Table contents: electron affinity, ionisation energy and band gap of 8 films that contain arsenic, from LDA calculations performed with Quantum ESPRESSO.

```
crystal          crystal structure    film  electron affinity (eV)  ionisation energy (eV)  band gap (eV)
In5SbAs2P2(100)              I-4m2   8.6 Å                    4.26                    4.91            0.6
Al2In2As3P(010)                 Cm  10.2 Å                    4.54                    5.34            0.8
GaAl3As4(11-20)                R3m   8.0 Å                    4.45                    5.44            1.0
InAs(11-20)               wurtzite   8.5 Å                    4.23                    5.28            1.0
In3AsP2(100)                  Imm2   8.3 Å                    4.21                    5.27            1.1
In2SbAs(11-20)                 R3m   4.4 Å                    3.88                    5.10            1.2
GaInAsP(11-20)                 R3m   4.0 Å                    3.93                    5.54            1.6
Ga3As2N(11-20)                P3m1   3.7 Å                    3.68                    5.74            2.1
```

The data show a general trend of band gap falling with increasing electron affinity. Compared with In5SbAs2P2(100), Al2In2As3P(010) has a larger electron affinity (4.54 eV against 4.26 eV), while its band gap is larger (0.8 eV against 0.6 eV). The electron affinity ranges from 3.68 eV for Ga3As2N(11-20) to 4.54 eV for Al2In2As3P(010).